# A table of volume per atom and density for crystals that contain manganese

For 6 crystals that contain manganese we list here the volume per atom and density, which were obtained from calculations with SevenNet-0, carried out in SevenNet 0.13.0. Unlike the other columns, the mean atomic mass requires no calculation of this kind, since it is fixed by the formula alone.

| crystal | volume per atom (Å³) | density (g/cm³) | mean atomic mass (u) |
|---|---|---|---|
| MnPtO2 (R-3m) | 12.07 | 9.70 | 70.50 |
| Ti3Mn4Mo (Fmmm) | 13.28 | 7.18 | 57.41 |
| Mn2Ga5 (P4/mbm) | 14.90 | 7.30 | 65.50 |
| MgMnGe (P4/nmm) | 16.23 | 5.18 | 50.62 |
| LiMn2Se4 (spinel) | 21.50 | 4.77 | 61.81 |
| NaMnCl3 (R-3) | 23.98 | 2.55 | 36.86 |

Of the crystals listed, NaMnCl3 has the largest volume per atom, 23.98 Å³, and MnPtO2 the smallest, at 12.07 Å³. Comparing the density with the volume per atom, one finds that a higher density goes with a smaller volume per atom in most of the table. A departure from this tendency is seen for Mn2Ga5 and Ti3Mn4Mo. Of the two, Mn2Ga5 has the higher density, 7.30 g/cm³ compared with 7.18 g/cm³, whereas its volume per atom, 14.90 Å³, is larger than the 13.28 Å³ of Ti3Mn4Mo.